The table below lists the band gap, effective electron mass and density of 13 crystals that contain oxygen, as calculated with optB88-vdW in CP2K 2026.2. The column of mean atomic mass is given for reference and follows from the formula alone.

```
crystal    structure  mean atomic mass (u)  band gap (eV)  electron mass (mₑ)  density (g/cm³)
GeO2        I4_1/amd                 34.88            1.9               0.241             5.28
SnSiO4        I4_1/a                 35.13            1.7               0.267             5.66
Ba2SnO4       I4/mmm                 65.34            2.3               0.371             6.29
HfSnO4        I4_1/a                 60.20            3.1               0.399             8.64
Ba2TiSnO6       Amm2                 53.72            1.7               0.413             6.27
RbLiTa2O6       Pmm2                 55.03            2.3               0.493             7.13
CdSnO2        P4/nmm                 65.78            1.0               0.498             6.25
Ta2MoO8         Cmm2                 53.26            1.0               0.628             6.35
ZrTiPb2O6       P4mm                 64.95            1.8               0.879             7.66
HfO2            Pbcn                 70.16            4.8               1.033             9.65
PbTiO3          I4/m                 60.61            2.4               1.058             6.68
HfO2          P2_1/c                 70.16            4.1               1.313            10.24
TiO2          P2_1/c                 26.62            2.2               1.996             4.51
```

A broad positive relation between density and mean atomic mass is observed: a higher density mostly goes with a higher mean atomic mass. Compare RbLiTa2O6 and CdSnO2: the density is higher for RbLiTa2O6 (7.13 g/cm³ against 6.25 g/cm³), whereas the mean atomic mass of RbLiTa2O6 is lower (55.03 u against 65.78 u). This does not follow the tendency. The volume per atom is 17.5 Å³ for CdSnO2 and 12.8 Å³ for RbLiTa2O6. This difference accounts for the lower density of CdSnO2, even though its atoms are heavier. For HfSnO4 and Ba2SnO4, the tendency is not followed either. HfSnO4 is found to have the higher density of the two (8.64 g/cm³ and 6.29 g/cm³, respectively), whereas the mean atomic mass calculated for HfSnO4 (60.20 u) is lower than that calculated for Ba2SnO4 (65.34 u). Because the atoms of Ba2SnO4 occupy more room (17.2 Å³ per atom against 11.6 Å³ for HfSnO4), Ba2SnO4 is the less dense crystal, its heavier atoms notwithstanding. For the subset of 3 crystals that contain hafnium, the average density amounts to 9.51 g/cm³, whereas the other crystals average 6.21 g/cm³. The densities range from 4.51 g/cm³ for TiO2 to 10.24 g/cm³ for HfO2 (P2_1/c).